**Films with (010) faces that contain tin: work function, mean nearest-neighbour distance and density of states near the Fermi level**

Calculated here with PBEsol in Quantum ESPRESSO: work function, mean nearest-neighbour distance and density of states near the Fermi level of 10 films with (010) faces that contain tin, one row per crystal.

```
crystal          crystal structure    film  work function (eV)  mean nearest-neighbour distance (Å)  DOS within 0.2 eV of the Fermi level (states/eV per atom)
CuAg2Sn(010)                P2_1/m   9.1 Å               4.541                                2.718                                                      0.260
GeSn2Pb3(010)                 Imm2  20.9 Å               4.270                                2.793                                                      0.281
CuPtSn2(010)                  Pnnm   3.5 Å               4.400                                2.605                                                      0.401
PdSn(010)                     Pnma   7.9 Å               4.438                                2.648                                                      0.424
AuPdSn8(010)                  C222  17.4 Å               4.059                                2.772                                                      0.451
Cu2PdSn(010)                P2_1/m   6.6 Å               4.737                                2.620                                                      0.465
SrScSi2Sn2(010)               Amm2   8.5 Å               3.572                                2.831                                                      0.471
CuAuSn2(010)                  Imm2  10.5 Å               4.523                                2.632                                                      0.519
In5Sn(010)                    C2/m   3.4 Å               4.075                                3.005                                                      0.585
Ni2CuSn(010)                  Ama2   9.2 Å               4.606                                2.484                                                      0.722
```

Range of mean nearest-neighbour distance: from 2.484 Å for Ni2CuSn(010) up to 3.005 Å for In5Sn(010). Set side by side, mean nearest-neighbour distance and work function mostly run against each other, a larger mean nearest-neighbour distance going with a smaller work function. Not every pair follows the tendency. The mean nearest-neighbour distance of CuAg2Sn(010) is larger than that of CuPtSn2(010) (2.718 Å versus 2.605 Å), while its work function of 4.541 eV is larger than the 4.400 eV of CuPtSn2(010).